The following table gives calculated values for the densities of 10 crystals of space group C2/m that contain silicon. The calculations were carried out in Quantum ESPRESSO 7.5 with PBE. We should point out that the mean atomic mass is simply obtained from the formula and was not calculated.

```
crystal     density (g/cm³)  mean atomic mass (u)
Y2Si2O7               3.932                  31.5
Si4Ge                 2.922                  37.0
CoNi3Si8              4.827                  38.3
Co3Ni2Si10            4.913                  38.3
Mg2SiSn2O8            4.803                  34.0
HfSiO4                6.531                  45.1
Zr2Si3Sb              5.777                  64.7
In2Si2O7              4.862                  36.2
Y2Al2SiGe             4.582                  55.4
NbReSi4               7.806                  65.2
```

Among these crystals, the density is highest for NbReSi4 and lowest for Si4Ge, with values of 7.806 g/cm³ and 2.922 g/cm³ respectively. In most cases, a crystal whose density is higher also has a mean atomic mass that is higher. The tendency does not hold for every pair. Compare In2Si2O7 and Y2Al2SiGe: In2Si2O7 has the higher density (4.862 g/cm³ against 4.582 g/cm³), while its mean atomic mass is lower (36.2 u against 55.4 u). Y2Al2SiGe is less dense than In2Si2O7 even though its atoms are heavier. The reason is that they take up more room, with a volume per atom of 20.08 Å³ against 12.35 Å³. Density is the mean atomic mass divided by the volume per atom, so the larger volume more than offsets the heavier atoms.